This table contains 9 tungsten-doped crystals together with their maximum atomic spin moment and gap between filled and empty levels. None of the values were taken from elsewhere, since I calculated all of them with PBEsol in GPAW 26.7.0.

| crystal | crystal structure | defect | max. spin moment of an atom (μB) | gap between filled and empty levels (eV) |
|---|---|---|---|---|
| NaNO2 | Imm2 | W-doped, cell of 32 atoms | 0.06 | 0.10 |
| YNbO4 | P2/c | W-doped, cell of 24 atoms | 0.59 | 0.06 |
| YScTa2O8 | P2 | W-doped, cell of 24 atoms | 0.62 | 0.12 |
| CaZrTa2O8 | C2 | W-doped, cell of 24 atoms | 0.63 | 0.00 |
| LaYTa2O8 | P2 | W-doped, cell of 24 atoms | 0.63 | 0.07 |
| YTaO4 | P2/c | W-doped, cell of 24 atoms | 0.64 | 0.16 |
| LuTaO4 | C2/c | W-doped, cell of 24 atoms | 0.65 | 0.09 |
| Cs2ReCl6 | Fm-3m | W-doped, cell of 36 atoms | 2.12 | 0.00 |
| MoF3 | R-3c | W-doped, cell of 32 atoms | 2.30 | 0.82 |

For these crystals, knowing the maximum atomic spin moment does not tell me much about the gap between filled and empty levels.